Here we turn to 14 crystals of three elements. Their formation energy and volume per atom, as calculated with PBE+D3(BJ) in CP2K, are listed in the table that follows. Unlike the other columns, the mean atomic mass is not calculated but simply read off from the formula.

\begin{tabular}{lrrrr}
\hline
crystal & structure & formation energy (eV/atom) & mean atomic mass (u) & volume per atom (Å³) \\
\hline
AlGaO3 & R3c & -2.47 & 29 & 9.3 \\
SnSiO3 & Cm & -1.89 & 39 & 13.2 \\
Ag2GeO3 & Cmc2\_1 & -0.78 & 56 & 14.4 \\
LiHgP & half-Heusler & -0.33 & 80 & 18.6 \\
Cd5Ge3H & I4/mcm & 0.23 & 87 & 19.8 \\
Ga3SbP2 & Imm2 & -0.30 & 65 & 23.0 \\
In2CdSe4 & I-4m2 & -0.37 & 94 & 25.4 \\
Cd2SeS & P3m1 & -0.61 & 84 & 27.3 \\
CsMgCl3 & P6\_3/mmc & -2.11 & 53 & 28.7 \\
Ca2ZnBi2 & Ibam & -0.64 & 113 & 29.5 \\
BaGeAs2 & P3m1 & -0.08 & 90 & 33.5 \\
Cs3LiGe4 & Pnma & -0.27 & 87 & 34.9 \\
Rb4PCl & P-6m2 & -0.77 & 68 & 35.4 \\
GeSn2Pb3 & Imm2 & 0.23 & 155 & 36.8 \\
\hline
\end{tabular}

If we separate out the 3 crystals that contain oxygen, their mean formation energy comes to -1.71 eV/atom, compared with -0.46 eV/atom for the others. In most cases, a crystal with a higher mean atomic mass also has a higher formation energy, though this should be read as a tendency rather than a strict rule. The tendency does not hold for Ca2ZnBi2 and Ga3SbP2. With a higher mean atomic mass (113 u against 65 u), Ca2ZnBi2 still has a lower formation energy (-0.64 eV/atom against -0.30 eV/atom).